We calculated the maximum zone-centre phonon frequency without LO shift and bulk modulus of 15 crystals of space group Cm that contain tin with PET-OMat-S in UPET, and the results are listed below.

```
crystal	max. phonon at Γ, no LO shift (cm⁻¹)	bulk modulus (GPa)
Ge2SnTe2Se	156.2	29
Ge2SnPb	205.5	40
Ni3Au2Sn2	236.8	115
SiSn11	289.9	36
NbW2Si5Sn	392.7	179
SiSnPb	409.1	39
SiGeSn2	425.6	49
Si11Sn	498.7	80
GeSn2C	514.8	66
Si6SnC	720.8	90
Si6GeSnC4	748.2	133
Si2GeSnC2	754.0	118
HfW2SnN4O4	903.5	190
Si2SnC5	978.6	177
SiSnC8	1118.8	261
```

As a rule of thumb, the bulk modulus tends to be higher where the maximum zone-centre phonon frequency without LO shift is higher. There are exceptions. Not all crystals follow this pattern. The maximum zone-centre phonon frequency without LO shift is higher for Si6SnC (720.8 cm⁻¹) than for NbW2Si5Sn (392.7 cm⁻¹), whereas the bulk modulus of Si6SnC (90 GPa) is lower than that of NbW2Si5Sn (179 GPa).